Each row of the table is one of 11 crystals that contain tellurium, and the columns give the Poisson's ratio and shear modulus. These values were obtained by calculation with r2SCAN+rVV10 in the unnamed plane-wave code.

<table>
<tr><th>crystal</th><th>Poisson's ratio</th><th>shear modulus (GPa)</th></tr>
<tr><td>VTe2 (Pa-3)</td><td>0.2097</td><td>45</td></tr>
<tr><td>Ge2Te (P2_1/m)</td><td>0.2552</td><td>21</td></tr>
<tr><td>MoTe2 (CdI2 type)</td><td>0.2463</td><td>23</td></tr>
<tr><td>Sn2Te (P2_1/m)</td><td>0.2824</td><td>15</td></tr>
<tr><td>ZrTe5 (Cmcm)</td><td>0.2956</td><td>12</td></tr>
<tr><td>Te2C (Pa-3)</td><td>0.3255</td><td>3</td></tr>
<tr><td>Zn3Hg3TeSe3S2 (P31m)</td><td>0.3543</td><td>19</td></tr>
<tr><td>TaCu3Te4 (P-43m)</td><td>0.2312</td><td>25</td></tr>
<tr><td>ReTeS (R3m)</td><td>0.3135</td><td>20</td></tr>
<tr><td>W4Te3S5 (Cm)</td><td>0.2106</td><td>35</td></tr>
<tr><td>PbAs2Te2Se2 (R-3m)</td><td>0.2361</td><td>24</td></tr>
</table>

Sort the rows by Poisson's ratio and the shear modulus mostly drops as you go, so a higher Poisson's ratio usually means a lower shear modulus. Zn3Hg3TeSe3S2 and ZrTe5 run against this tendency. Zn3Hg3TeSe3S2 has the higher Poisson's ratio of the two (0.3543 and 0.2956), while its shear modulus is higher (19 GPa and 12 GPa). A second case worth looking at involves ReTeS and Sn2Te. Here ReTeS has the higher Poisson's ratio, with 0.3135 against 0.2824 for Sn2Te. Its shear modulus, however, is higher, at 20 GPa compared with 15 GPa for Sn2Te. For shear modulus, the table runs from 3 GPa for Te2C up to 45 GPa for VTe2.